For 10 elemental crystals, the volume per atom and density given below were calculated with BLYP, using the unnamed plane-wave code.

| crystal | volume per atom (Å³) | density (g/cm³) |
|---|---|---|
| Cr (Pm-3m) | 13.3 | 6.51 |
| V (Pm-3n) | 14.1 | 6.00 |
| Co (Pm-3m) | 12.5 | 7.83 |
| Yb (bcc) | 36.4 | 7.90 |
| Al (diamond) | 29.2 | 1.53 |
| Re (Pm-3n) | 15.8 | 19.58 |
| Tl (Pm-3n) | 35.8 | 9.49 |
| Au (bcc) | 19.6 | 16.73 |
| Zr (fcc) | 24.0 | 6.31 |
| Rh (diamond) | 22.1 | 7.72 |

The density is highest for Re, at 19.58 g/cm³, and lowest for Al, at 1.53 g/cm³. In this table the volume per atom and the density show no clear relation. Mean atomic mass in u, divided by volume per atom in Å³ and multiplied by 1.6605, gives the density in g/cm³.